**Maximum gap near the Fermi level and substitution energy for a set of point defects in crystals that contain selenium**

Please find below the maximum gap near the Fermi level and substitution energy of 10 point defects in crystals that contain selenium, which I calculated with PBE+D3(BJ) in GPAW.

| crystal | crystal structure | defect | max. gap near the Fermi level (eV) | substitution energy (eV) |
|---|---|---|---|---|
| MoSeS | Cm | P-doped, cell of 24 atoms | 0.372 | 1.59 |
| WMoSe4 | P-6m2 | Nb-doped, cell of 24 atoms | 0.680 | -0.47 |
| W4SeS7 | P3m1 | I-doped, cell of 48 atoms | 0.228 | 2.41 |
| Sb2As2Te3Se3 | R3m | I-doped, cell of 30 atoms | 0.282 | 0.33 |
| WMoSe2S2 | P3m1 | Cl-doped, cell of 24 atoms | 0.417 | 0.75 |
| GaInSe2 | P3m1 | Al-doped, cell of 32 atoms | 0.393 | -0.21 |
| WSeS | P3m1 | Ta-doped, cell of 36 atoms | 0.480 | -0.97 |
| HfSeS | P3m1 | Ta-doped, cell of 27 atoms | 0.234 | 1.97 |
| Sc2BiSbTe2Se4 | P1 | S-doped, cell of 30 atoms | 0.514 | -0.46 |
| Ga3InSe4 | P3m1 | S-doped, cell of 32 atoms | 0.593 | -0.25 |

Crystals with a larger maximum gap near the Fermi level tend, on the whole, to have a lower substitution energy. An exception can be seen in S-doped Ga3InSe4, whose maximum gap near the Fermi level (0.593 eV) is larger than that of Ta-doped WSeS (0.480 eV), while its substitution energy (-0.25 eV) is higher than that of Ta-doped WSeS (-0.97 eV).

The defects are neutral, and their energies refer to atoms exchanged with the pure elements.